For 9 cadmium-doped crystals, the change in volume per atom, distance to the site's neighbours and maximum gap near the Fermi level were calculated with PBE using the unnamed plane-wave code. The results are collected in the following table.

| crystal | crystal structure | defect | change in volume (%) | mean distance to neighbours (Å) | max. gap near the Fermi level (eV) |
|---|---|---|---|---|---|
| TlI | I4/mmm | Cd-doped, +1% biaxial strain in the (001) plane, cell of 32 atoms | -0.7 | 3.4537 | 0.9 |
| AlInP2 | R3m | Cd-doped, cell of 52 atoms | -0.2 | 2.5376 | 1.3 |
| ScAlIn2N4 | P2/m | Cd-doped, −1% biaxial strain in the (001) plane, cell of 32 atoms | 0.1 | 2.3354 | 0.7 |
| Al2GaInAsP3 | Cm | Cd-doped, cell of 48 atoms | 0.8 | 2.5630 | 1.0 |
| HfZn2SnO6 | R3 | Cd-doped, cell of 40 atoms | 1.1 | 2.1840 | 2.4 |
| NaLaO2 | I4_1/amd | Cd-doped, cell of 32 atoms | 1.3 | 2.5172 | 1.8 |
| GaAlAs2 | R3m | Cd-doped, cell of 28 atoms | 1.5 | 2.6202 | 0.5 |
| MgZnSiGeO6 | R3 | Cd-doped, cell of 40 atoms | 2.6 | 2.2647 | 3.0 |
| Al3GaO6 | Cm | Cd-doped, cell of 40 atoms | 3.2 | 2.0907 | 3.3 |

As a rule, the crystals whose distance to the site's neighbours is larger are those whose maximum gap near the Fermi level is smaller. The tendency is not without exceptions. One departure from the trend concerns Cd-doped AlInP2 and Cd-doped ScAlIn2N4. With a distance to the site's neighbours of 2.5376 Å, Cd-doped AlInP2 lies above Cd-doped ScAlIn2N4 at 2.3354 Å, but its maximum gap near the Fermi level, 1.3 eV, is larger than that of Cd-doped ScAlIn2N4, 0.7 eV. The largest maximum gap near the Fermi level in the table belongs to Cd-doped Al3GaO6 (3.3 eV), the smallest to Cd-doped GaAlAs2 (0.5 eV).